# A table of maximum gap near the Fermi level and defect formation energy for point defects in crystals that contain tellurium

Each row of the table below is one of 17 point defects in crystals that contain tellurium. The columns give the maximum gap near the Fermi level and defect formation energy, which we calculated with PBE in VASP 6.6.1.

\begin{tabular}{lrrrr}
\hline
crystal & crystal structure & defect & max. gap near the Fermi level (eV) & defect formation energy (eV) \\
\hline
Rb2TeCl6 & Fm-3m & Cl interstitial, cell of 37 atoms & 1.691 & 1.21 \\
Cd2TeS & P-4m2 & Te interstitial, cell of 33 atoms & 0.439 & 1.34 \\
GaSb3Te4Se2 & – & Te vacancy (site 2 of 4), sheet, cell of 19 atoms & 0.384 & 0.93 \\
Cd3Te2Se & P3m1 & Cd-on-Se antisite, cell of 24 atoms & 0.447 & 2.80 \\
Sb4Te5Se & Cm & Sb vacancy (site 3 of 4), cell of 29 atoms & 0.385 & 1.74 \\
TeSe & C2 & O interstitial, cell of 37 atoms & 0.428 & -0.59 \\
MgTe & wurtzite & Te interstitial, cell of 37 atoms & 1.683 & 3.16 \\
Ga2TeS2 & I4\_1md & Ga interstitial, cell of 31 atoms & 0.928 & 1.75 \\
Mg4Te3S & P-4m2 & Mg vacancy (next to 4 Te), +0.75\% biaxial strain in the (001) plane, cell of 31 atoms & 0.683 & 3.28 \\
PbTe & rock salt & Pb vacancy, cell of 31 atoms & 0.770 & 1.33 \\
Pb3TeSeS & P3m1 & S-on-Se antisite, cell of 24 atoms & 0.583 & 0.11 \\
Bi2Te2Se & – & Bi-on-Se antisite, sheet, cell of 35 atoms & 0.507 & 1.95 \\
ScSb3Te4Se2 & – & Se-on-Sb antisite (site 1 of 3), sheet, cell of 20 atoms & 0.519 & 0.90 \\
Zn4TeSe3 & P-43m & Te-on-Se antisite, cell of 32 atoms & 0.959 & 0.55 \\
Mg2Cd3Te5 & R3m & Te vacancy (site 3 of 5), cell of 29 atoms & 0.839 & 3.62 \\
Pb4Te2SeS & C2/m & S-on-Se antisite, cell of 32 atoms & 0.645 & 0.10 \\
BiSbTe2Se & – & Te-on-Se antisite, sheet, cell of 35 atoms & 0.720 & 0.42 \\
\hline
\end{tabular}

- We also compared the defect formation energy with the maximum gap near the Fermi level, but in this table the two showed no clear relation.
- The defect formation energy alone did not fix the maximum gap near the Fermi level. For example, the Sb vacancy in Sb4Te5Se (1.74 eV) and the Ga interstitial in Ga2TeS2 (1.75 eV) were very close in defect formation energy, but their maximum gap near the Fermi level values, 0.385 eV and 0.928 eV, were clearly apart.
- The mean maximum gap near the Fermi level was 0.558 eV for the 10 crystals that contain selenium and 1.005 eV for all the others.
- Looking down the maximum gap near the Fermi level column, we found the largest value for the Cl interstitial in Rb2TeCl6 (1.691 eV) and the smallest for the Te vacancy in GaSb3Te4Se2 (0.384 eV).

The defects we considered were neutral. Their energies referred to atoms exchanged with the pure elements.